# Computed volume per atom and density across crystals that contain antimony

For 9 crystals that contain antimony, the table gives the volume per atom and density. These are calculated values, obtained with PBE in VASP 6.6.1. The mean atomic mass column is derived from the formula and is not a computed property.

```
crystal             volume per atom (Å³)  density (g/cm³)  mean atomic mass (u)
GeSb2 (P6/mmm)                     25.82            6.777                 105.4
Sb2As2C (Immm)                     22.54            5.973                  81.1
Sb2Se3 (P6_3/mmc)                  29.13            5.477                  96.1
Sb2S (I4/mmm)                      27.06            5.637                  91.9
KNd2Sb3 (Immm)                     34.78            5.513                 115.5
Al3InSb4 (P-4m2)                   31.68            4.474                  85.4
CaSb2 (Pmmm)                       32.34            4.854                  94.5
NiSb (zinc blende)                 23.25            6.444                  90.2
ScSbTe4 (P-6m2)                    29.81            6.286                 112.9
```

Of all entries, KNd2Sb3 has the largest volume per atom (34.78 Å³) and Sb2As2C has the smallest volume per atom (22.54 Å³). The density mostly runs against the volume per atom. Crystals whose volume per atom is larger generally show a lower density.

A case that breaks the pattern is GeSb2. Its volume per atom of 25.82 Å³ is larger than the 22.54 Å³ of Sb2As2C, and yet its density, at 6.777 g/cm³, is higher than the 5.973 g/cm³ of Sb2As2C. The mean atomic mass of GeSb2 is 105.4 u, that of Sb2As2C only 81.1 u. This is why GeSb2 ends up denser although it has the larger volume per atom, since density is mass per atom over volume per atom. There is also an exception in KNd2Sb3 relative to Al3InSb4. Its volume per atom of 34.78 Å³ is larger than the 31.68 Å³ of Al3InSb4, but its density of 5.513 g/cm³ is higher than Al3InSb4's 4.474 g/cm³. For KNd2Sb3 against Al3InSb4, the larger volume per atom is outweighed by heavier atoms: the mean atomic mass is 115.5 u for KNd2Sb3 and 85.4 u for Al3InSb4. Since density is mean atomic mass divided by volume per atom, KNd2Sb3 is the denser crystal.